For 15 crystals that contain gallium we ran PBEsol calculations in Quantum ESPRESSO. The table shows the resulting volume per atom and formation energy. We list the mean atomic mass for reference. It is obtained from the formula alone.

```
crystal	structure	volume per atom (Å³)	mean atomic mass (u)	formation energy (eV/atom)
Al3GaB2N6	P31m	8.93	21.36	-1.10
Al2Ga5BiO12	R3	10.09	40.18	-2.05
AlGa2Cu3O6	C2/m	10.57	37.76	-1.62
YSc6Ga3N10	Amm2	11.06	35.39	-1.43
Y2Ga3N5	R-3m	11.35	45.70	-0.74
Ti2GaN	P6_3/mmc	12.65	44.87	-1.36
GaPO4	P3_121	12.88	27.45	-2.19
TaGaP	P-62m	15.35	93.88	-0.26
Ga3In2As2N3	C2	16.82	63.07	-0.18
AlGa3P4	R3m	20.21	45.01	-0.45
Ga3AsP2	I-4m2	20.89	57.67	-0.37
Ga4SbAs2P	R3m	23.41	72.68	-0.25
GaCu2BTe4	I-4	23.98	89.75	-0.01
GaIn3AsP3	Amm2	24.64	72.75	-0.24
GaSbP2	R3m	25.18	63.36	0.06
```

If you compare pairs of crystals, the one with the larger volume per atom mostly also has the higher formation energy. Compare GaPO4 with Al3GaB2N6: GaPO4 has a larger volume per atom (12.88 Å³ versus 8.93 Å³), and still its formation energy of -2.19 eV/atom is lower than the -1.10 eV/atom of Al3GaB2N6. Taking only the 7 crystals that contain phosphorus, the mean volume per atom comes to 20.37 Å³. The rest of the table gives 13.18 Å³. Among these crystals, GaSbP2 has the largest volume per atom (25.18 Å³) and Al3GaB2N6 the smallest (8.93 Å³).